# The formation energy and mean nearest-neighbour distance of crystals of space group P6_3/mmc as calculated

This table holds calculated formation energy and mean nearest-neighbour distance for 11 crystals of space group P6_3/mmc. I ran the calculations in VASP 6.6.1 at the TPSS level.

```
crystal  formation energy (eV/atom)  mean nearest-neighbour distance (Å)
YAlO3                        -3.342                               1.9376
TiN                          -1.654                               2.0274
ScN                          -1.874                               2.1538
ZrN                          -1.638                               2.1807
RuSi                          0.086                               2.3370
SrO                          -2.724                               2.4768
TiAlAu                       -0.494                               2.6580
Al3Si                         0.111                               2.7713
Al3Ge                         0.094                               2.8473
MgIn2Pb                       0.088                               3.1200
Na2MgPb                      -0.138                               3.1724
```

Of the crystals listed, Na2MgPb has the largest mean nearest-neighbour distance (3.1724 Å) and YAlO3 the smallest mean nearest-neighbour distance (1.9376 Å). As a rule, the formation energy and the mean nearest-neighbour distance rise together in this table, though not in every case. One deviation concerns Al3Si and Na2MgPb: with 0.111 eV/atom against -0.138 eV/atom, Al3Si has the higher formation energy, yet its mean nearest-neighbour distance, 2.7713 Å, is smaller than the 3.1724 Å of Na2MgPb. Compared with SrO, TiN is also out of line. Its formation energy is higher (-1.654 eV/atom against -2.724 eV/atom), whereas its mean nearest-neighbour distance is smaller (2.0274 Å against 2.4768 Å).